Calculated with r2SCAN in VASP, the density, band gap and mean nearest-neighbour distance of 8 crystals of space group Cm are set out below.

| crystal | density (g/cm³) | band gap (eV) | mean nearest-neighbour distance (Å) |
|---|---|---|---|
| ZnCd2Hg3Te3Se3 | 6.7 | 0.000 | 2.67 |
| WSiSn | 11.1 | 0.000 | 2.66 |
| Hg2TeS | 7.6 | 0.000 | 2.64 |
| Zn2BeHg3S6 | 5.9 | 0.907 | 2.32 |
| Hf3Nb3C2N4 | 10.9 | 0.000 | 2.22 |
| Hf5SN5O | 10.8 | 0.000 | 2.19 |
| Lu2ScNbO7 | 5.9 | 4.499 | 1.96 |
| Hf3VO8 | 7.2 | 1.219 | 1.93 |

The 3 crystals that contain mercury have a mean density of 6.7 g/cm³, against 9.2 g/cm³ for the rest. On the whole, a higher density goes with a smaller band gap. One departure from the tendency involves Hf3VO8 and ZnCd2Hg3Te3Se3. Although Hf3VO8 has the higher density of the two, at 7.2 g/cm³ against 6.7 g/cm³, its band gap of 1.219 eV is larger than the 0.000 eV of ZnCd2Hg3Te3Se3.